The table holds 9 crystals of space group C2 that contain tin. It lists their mean nearest-neighbour distance and band gap. VASP 6.6.1 was used to compute these with PBEsol. Unlike the other values, the mean atomic mass is not computed. It comes from the formula alone.

| crystal | mean nearest-neighbour distance (Å) | band gap (eV) | mean atomic mass (u) |
|---|---|---|---|
| Si2SnS6 | 2.1670 | 1.451 | 40.8 |
| SnCO4 | 1.6443 | 1.256 | 32.5 |
| K2SnPbO3 | 2.2955 | 1.177 | 64.6 |
| PtSn3Se2S6 | 2.4843 | 0.795 | 75.1 |
| Zn2SnO3 | 1.9849 | 0.400 | 49.6 |
| Ge7Sn5 | 2.5842 | 0.000 | 91.8 |
| AuPdSn4Bi4 | 2.8432 | 0.000 | 161.4 |
| Sn9Pb | 3.0181 | 0.000 | 127.6 |
| ZrHf3Sn2O2 | 2.3049 | 0.000 | 112.0 |

The mean atomic mass mostly falls as the band gap grows. A few crystals may break this pattern. Si2SnS6 and SnCO4 go against this tendency. Si2SnS6 has the larger band gap, 1.451 eV against 1.256 eV. Yet its mean atomic mass is higher, 40.8 u against 32.5 u.